For 8 crystals of space group P3m1, the table reports mean nearest-neighbour distance, formation energy and density. All entries come from MACE-MPA-0 calculations run in MACE 0.3.16.

| crystal | mean nearest-neighbour distance (Å) | formation energy (eV/atom) | density (g/cm³) |
|---|---|---|---|
| ZnSiN2 | 1.7951 | −0.541 | 4.64 |
| ZnSnN2 | 2.0714 | 0.088 | 6.27 |
| GdYO3 | 2.3048 | −3.616 | 6.91 |
| Co8Ni3Ir3 | 2.4927 | 0.066 | 12.10 |
| Nb2Mo2CN3 | 2.1978 | −0.545 | 8.41 |
| ZnGeN2 | 1.8987 | −0.091 | 5.71 |
| Cu2AsCl | 2.3169 | −0.136 | 5.05 |
| Ni2Pd5Si2Ge2 | 2.4533 | −0.385 | 8.53 |

- ZnSnN2 has the highest formation energy in the table, at 0.088 eV/atom, and GdYO3 the lowest, at −3.616 eV/atom.
- Sorted by mean nearest-neighbour distance, the crystals fall in no recognizable order of formation energy.
- For ZnSiN2 −0.541 eV/atom, ZnGeN2 −0.091 eV/atom, ZnSnN2 0.088 eV/atom, where one element moves down its group, the formation energy goes up at every step.